This table covers 10 crystals that contain copper. The effective electron mass, effective hole mass and band gap shown for each were computed with PBEsol, and the runs were done in GPAW. Before these calculations, all structures had been relaxed with PBE.

```
crystal	structure	electron mass (mₑ)	hole mass (mₑ)	band gap (eV)
Li2Cu2SnS4	I-42m	0.106	0.23	0.3
AlInCu2Se4	P-3m1	0.126	0.61	0.4
InCu7O4	C2/m	0.208	1.41	0.5
NaCu2AuHg2I8	F222	0.169	0.48	0.5
Cu2HgSiS4	I-4	0.116	0.28	0.5
GaCuS2	I-42d	0.102	0.28	0.5
VCu3Se3S	R3m	1.511	0.60	0.8
VCu3SeS3	R3m	1.601	0.69	0.9
AlInCu2S4	P-3m1	0.227	0.75	1.3
NaLi2TiCuSe4	P-42m	1.115	1.06	1.5
```

The effective hole mass is largest for InCu7O4, with 1.41 mₑ, and smallest for Li2Cu2SnS4, with 0.23 mₑ. On the whole, a larger effective electron mass goes with a larger effective hole mass, but not in every case. One exception is VCu3Se3S, with an effective electron mass of 1.511 mₑ and an effective hole mass of 0.60 mₑ, compared with InCu7O4, with an effective electron mass of 0.208 mₑ and an effective hole mass of 1.41 mₑ. Its effective electron mass is larger, but its effective hole mass is smaller. Comparing VCu3SeS3 with NaLi2TiCuSe4 gives a further exception. The effective electron mass is larger for VCu3SeS3 (1.601 mₑ against 1.115 mₑ), but the effective hole mass of VCu3SeS3 is smaller (0.69 mₑ against 1.06 mₑ). If we split the table, the 6 crystals that contain sulfur come to a mean effective hole mass of 0.47 mₑ, compared with 0.89 mₑ for the remaining ones.